# The density, volume per atom and formation energy of crystals of three elements

For 14 crystals of three elements, the table gives the density, volume per atom and formation energy as SevenNet-l3i5 calculations in SevenNet yield them. The mean atomic mass does not come from the calculations but follows directly from the formula.

| crystal | density (g/cm³) | volume per atom (Å³) | mean atomic mass (u) | formation energy (eV/atom) |
|---|---|---|---|---|
| AlCoAg (half-Heusler) | 6.2 | 17.354 | 64.6 | 0.44 |
| In2PN (P3m1) | 5.5 | 20.628 | 68.7 | 0.06 |
| GaIn5N6 (Cm) | 6.6 | 15.339 | 60.7 | −0.02 |
| FeCo2Pt (Cm) | 12.4 | 12.342 | 92.2 | −0.08 |
| AgIO4 (I-42m) | 4.6 | 17.805 | 49.8 | −0.08 |
| CeGa3Pt (I-4m2) | 9.4 | 19.325 | 108.9 | −0.69 |
| Mg3SnO (Pm-3m) | 4.3 | 16.142 | 41.5 | −1.07 |
| GePbO2 (Cmc2_1) | 7.6 | 17.129 | 78.0 | −1.07 |
| MgZn5O6 (P3m1) | 5.0 | 12.383 | 37.3 | −1.64 |
| La4S3N2 (Pnnm) | 5.2 | 24.075 | 75.5 | −1.97 |
| Si3GeO8 (C2/m) | 4.7 | 8.394 | 23.7 | −2.35 |
| Ta3SbO10 (Pmm2) | 6.9 | 14.155 | 58.9 | −2.43 |
| ZrSi3O8 (C2/m) | 4.6 | 9.206 | 25.3 | −2.63 |
| MgZnF4 (P-42_1m) | 3.9 | 11.757 | 27.6 | −2.96 |

Crystals with a higher mean atomic mass tend to have a higher density as well. One exception involves La4S3N2 and Ta3SbO10. Although La4S3N2 has the higher mean atomic mass, with 75.5 u against 58.9 u, its density of 5.2 g/cm³ is lower than that of Ta3SbO10, 6.9 g/cm³. Although its atoms are heavier, La4S3N2 is less dense than Ta3SbO10. The reason is the volume per atom, which is 24.075 Å³ for La4S3N2 and 14.155 Å³ for Ta3SbO10. A further exception involves Mg3SnO and Si3GeO8. The mean atomic mass of Mg3SnO is higher than that of Si3GeO8 (41.5 u versus 23.7 u), but the density of Mg3SnO, at 4.3 g/cm³, is lower than the 4.7 g/cm³ of Si3GeO8. The volume per atom explains why Mg3SnO is less dense than Si3GeO8 although its atoms are heavier: 16.142 Å³ for Mg3SnO, against 8.394 Å³ for Si3GeO8. A mean density of 4.4 g/cm³ characterizes the 3 crystals that contain magnesium, while the remaining crystals average 6.7 g/cm³.